We ran r2SCAN+rVV10 calculations in the unnamed plane-wave code for 6 crystals that contain tellurium, and the table shows the resulting formation energy, volume per atom and density. The mean atomic mass is not a calculated result. It follows directly from the formula.

| crystal | structure | formation energy (eV/atom) | volume per atom (Å³) | mean atomic mass (u) | density (g/cm³) |
|---|---|---|---|---|---|
| TiMoTeSeS2 | P3m1 | -0.970 | 21.06 | 69 | 5.45 |
| Ti3Te4 | R-3m | -0.536 | 25.81 | 93 | 6.01 |
| Pt3Te4 | R-3m | -0.406 | 23.69 | 157 | 10.97 |
| Sn3Te4 | R-3m | -0.220 | 32.89 | 124 | 6.25 |
| Hg6Te3SeS2 | Pmmm | -0.062 | 24.73 | 144 | 9.68 |
| Te2C | R-3c | 1.147 | 33.80 | 89 | 4.38 |

Looking at volume per atom and formation energy side by side, most crystals with a larger volume per atom also show a higher formation energy. The trend does not hold for Ti3Te4 and Pt3Te4. Ti3Te4 has a larger volume per atom than Pt3Te4 (25.81 Å³ and 23.69 Å³). Its formation energy of -0.536 eV/atom is still lower than the -0.406 eV/atom of Pt3Te4. The largest volume per atom in this set belongs to Te2C (33.80 Å³). The smallest belongs to TiMoTeSeS2 (21.06 Å³).